Results for crystals that contain oxygen: band gap, volume per atom and density

We calculate the band gap, volume per atom and density of 13 crystals that contain oxygen with r2SCAN, using VASP 6.6.1, and collect the results in the table below.

```
crystal    structure  band gap (eV)  volume per atom (Å³)  density (g/cm³)
HfVW2O8        P-4m2            0.0                12.013             8.35
Ca2PdO3         Immm            0.5                13.208             4.92
LiYTeO          P3m1            0.6                21.340             4.66
LiV2O5          Pnma            0.7                11.702             3.35
Cr4CdCoO8      F-43m            1.7                10.978             5.48
TaNbAg2O6        R-3            1.8                12.138             8.01
Cs2TaNbO6      Fm-3m            1.9                13.983             7.55
K2HgO2        I4/mmm            2.5                21.330             4.84
La2AlBiO6      P-6m2            2.6                15.778             6.42
RbO         P6_3/mmc            2.7                20.668             4.08
Sc2TaNbO8       Pnc2            3.4                11.584             5.87
Sc3TaO7       C222_1            3.9                11.725             5.51
Al3GaO6           R3            5.7                 8.779             4.67
```

In this table the volume per atom and the band gap show no clear relation. Close values of the volume per atom (11.702 Å³ for LiV2O5, 11.584 Å³ for Sc2TaNbO8) do not bring close values of the band gap, which are 0.7 eV and 3.4 eV. The band gap spans from 0.0 eV for HfVW2O8 to 5.7 eV for Al3GaO6.

The protocol does not test whether every crystal here can be made. Some are known only from calculations.